Formation energy, volume per atom and density for a set of crystals that contain phosphorus

This table holds calculated values for 9 crystals that contain phosphorus. It gives their formation energy, volume per atom and density. PBEsol in Quantum ESPRESSO 7.5 was used. The calculations do not give the mean atomic mass. The formula does.

```
crystal    structure  formation energy (eV/atom)  mean atomic mass (u)  volume per atom (Å³)  density (g/cm³)
BiP         wurtzite                       0.240                   120                 30.43             6.55
Ca2SnPCl3     P4/mmm                      -1.569                    48                 26.08             3.06
Ti3PO2         P-3m1                      -1.944                    34                 11.19             5.11
TiCrP          P-62m                      -1.055                    44                 12.39             5.84
Y4P2O3         P-6m2                      -2.479                    52                 17.76             4.84
NbPO4           Cmmm                      -2.118                    31                  9.40             5.53
In7As3P3N       Imm2                      -0.104                    81                 24.76             5.44
GaB3P4         P-43m                      -0.224                    28                 13.49             3.48
AlGa2InP4         C2                      -0.388                    51                 21.37             3.94
```

The volume per atom is largest for BiP (30.43 Å³) and smallest for NbPO4 (9.40 Å³). The mean atomic mass and the volume per atom tend to rise together. A higher mean atomic mass mostly goes with a larger volume per atom.

Compare Ti3PO2 and GaB3P4. Ti3PO2 has a higher mean atomic mass, 34 u against 28 u. Yet its volume per atom is smaller, 11.19 Å³ against 13.49 Å³. The 3 crystals that contain oxygen have a mean volume per atom of 12.78 Å³. The others have a mean of 21.42 Å³.